**Computed values of density, mean nearest-neighbour distance and band gap in crystals that contain strontium**

The workflow computed density, mean nearest-neighbour distance and band gap for 10 crystals that contain strontium. It used LDA as the method and SIESTA as the program. The results are collected in the following table. The mean atomic mass is fixed by the composition. The calculations play no part in it.

```
crystal                 density (g/cm³)  mean nearest-neighbour distance (Å)  mean atomic mass (u)  band gap (eV)
Ba3SrTe4 (Pm-3m)                   5.33                                3.400                 126.3          1.758
SrLiSn (P6_3/mmc)                  4.51                                3.043                  71.1          0.000
SrNi2Ge2 (I4/mmm)                  6.98                                2.502                  70.1          0.000
SrCaF4 (P4/mmm)                    4.04                                2.359                  33.9          6.896
BaSr3BiSb (Imm2)                   5.57                                3.344                 121.8          0.000
SrPd2Si2 (I4/mmm)                  6.67                                2.609                  71.3          0.000
Sr2HfTiO6 (Fm-3m)                  6.64                                2.116                  49.8          2.485
SrRh2 (cubic Laves)                9.00                                2.829                  97.8          0.000
Sr2HfRuO6 (P4/mbm)                 7.49                                2.094                  55.1          0.000
Sr2MgCu2Bi2O8 (I4/mmm)             7.38                                2.129                  58.2          0.000
```

Of all crystals in the table, Ba3SrTe4 has the largest mean nearest-neighbour distance, with 3.400 Å. Sr2HfRuO6 has the smallest, with 2.094 Å. As a rule, the mean nearest-neighbour distance is larger in crystals whose mean atomic mass is higher. Compare Sr2HfRuO6 with SrCaF4. The mean atomic mass is 55.1 u for Sr2HfRuO6 and 33.9 u for SrCaF4, so it is higher for Sr2HfRuO6. The mean nearest-neighbour distance is 2.094 Å for Sr2HfRuO6 and 2.359 Å for SrCaF4, which is smaller for Sr2HfRuO6.

Volumes from LDA are usually slightly smaller than measured. As a result, the densities are slightly too high.